Sheets that contain tellurium: electron affinity and band gap

For 15 sheets that contain tellurium, the table gives the electron affinity and band gap. These are calculated values, obtained with LDA in PySCF. The crystal structures used here had been relaxed beforehand with PBE+D3(BJ).

```
crystal                      form  electron affinity (eV)  band gap (eV)
Bi4AsTe4Cl           single layer                   4.840            0.2
Sb2Te3                   3 layers                   4.588            0.3
BiSbTe3                  3 layers                   4.692            0.3
Bi3SbTe6                 3 layers                   4.718            0.4
BiSb3Te4Se2              2 layers                   4.667            0.4
BiSb3Te6                 2 layers                   4.618            0.4
Bi2Sb2Te5Se              2 layers                   4.748            0.4
Bi4Te3S3             single layer                   5.321            0.4
BiSbTe2Se    parallel, Te over Se                   4.739            0.4
Bi2Te3                   3 layers                   4.729            0.4
InTe                     3 layers                   4.155            0.6
BiSb3Te2Se4          single layer                   4.854            0.8
BiSbTeSe2            single layer                   4.874            0.8
Bi2Te2Se             single layer                   4.671            0.9
Bi4Te4SeS            single layer                   4.717            0.9
```

We find no clear connection between the electron affinity and the band gap of these crystals. Although Bi4AsTe4Cl and BiSb3Te2Se4 are nearly equal in electron affinity, at 4.840 eV and 4.854 eV, they differ clearly in band gap, at 0.2 eV and 0.8 eV.